**Results for crystals that contain phosphorus: volume per atom and density**

For 13 crystals that contain phosphorus, the volume per atom and density were calculated with PBE in VASP 6.6.1 and are given below. The mean atomic mass follows directly from the composition and is not a calculated quantity.

| crystal | structure | volume per atom (Å³) | density (g/cm³) | mean atomic mass (u) |
|---|---|---|---|---|
| B5P | F-43m | 7.3 | 3.2 | 14.2 |
| AlB3P4 | P-43m | 13.9 | 2.7 | 22.9 |
| BP2 | P-4m2 | 14.1 | 2.9 | 24.3 |
| ScB2P3 | P6/mmm | 12.5 | 3.5 | 26.6 |
| Al2P | Pmmm | 20.5 | 2.3 | 28.3 |
| AlGa2InB4P8 | P1 | 16.7 | 3.5 | 35.8 |
| GaP2 | P-4m2 | 17.8 | 4.1 | 43.9 |
| Ca3AsP | Pm-3m | 30.4 | 2.5 | 45.2 |
| AsP2 | Pnnm | 19.7 | 3.8 | 45.6 |
| Sc2SbP3 | R-3m | 20.3 | 4.2 | 50.8 |
| Ta3P4 | I4/mmm | 15.1 | 10.5 | 95.2 |
| Pb2P | Pmn2_1 | 28.4 | 8.7 | 148.5 |
| Ir3P | ReO3 type | 20.9 | 12.0 | 151.9 |

The mean atomic mass follows the volume per atom in most cases: a larger volume per atom, a higher mean atomic mass. Al2P and Ta3P4 do not follow this: Al2P has the larger volume per atom (20.5 Å³ against 15.1 Å³), but its mean atomic mass is lower (28.3 u against 95.2 u). The 5 crystals that contain boron have a mean volume per atom of 12.9 Å³. For the others, the mean is 21.6 Å³.